**The net spin moment per atom, Fermi velocity and degree of spin polarisation near the Fermi level of crystals of space group P3m1**

For 9 crystals of space group P3m1, the table shows the net spin moment per atom, Fermi velocity and degree of spin polarisation near the Fermi level. These were obtained from LDA calculations in Quantum ESPRESSO. The structures used here come from an earlier relaxation with PBEsol. Unlike the other columns, the mean atomic mass comes from the formula alone.

```
crystal   net moment per atom (μB)  mean Fermi velocity (×10⁵ m/s)  mean atomic mass (u)  degree of spin polarisation (%)
FeCoPd                        1.54                            2.36                    74                               70
FeNiAsBr                      0.48                            1.81                    67                               38
FeCoNi                        1.53                            2.44                    58                               57
CoNi2Ru                       0.55                            2.56                    69                               34
CoNi2Cu                       0.67                            2.62                    60                               68
CoIrMo2                       0.15                            3.50                   111                               19
FeNiSbBr                      0.50                            1.82                    79                               64
CoNi2Pd                       0.86                            2.46                    71                               75
FeCoPt                        1.53                            2.68                   103                               64
```

- At the top of the range in net spin moment per atom stands FeCoPd, with 1.54 μB. At the bottom stands CoIrMo2, with 0.15 μB.
- Crystals with a larger net spin moment per atom mostly have a higher degree of spin polarisation near the Fermi level as well. There are exceptions.
- FeCoNi and CoNi2Cu go against this tendency. The net spin moment per atom of FeCoNi is larger, 1.53 μB against 0.67 μB. Yet its degree of spin polarisation near the Fermi level is lower, 57 % against 68 %.
- The net spin moment per atom averages 1.12 μB over the 5 crystals that contain iron. Over the rest it averages 0.56 μB.
- Consider FeCoNi 1.53 μB, FeCoPd 1.54 μB, FeCoPt 1.53 μB. Only one element changes, going down its group. The net spin moment per atom shows no steady trend.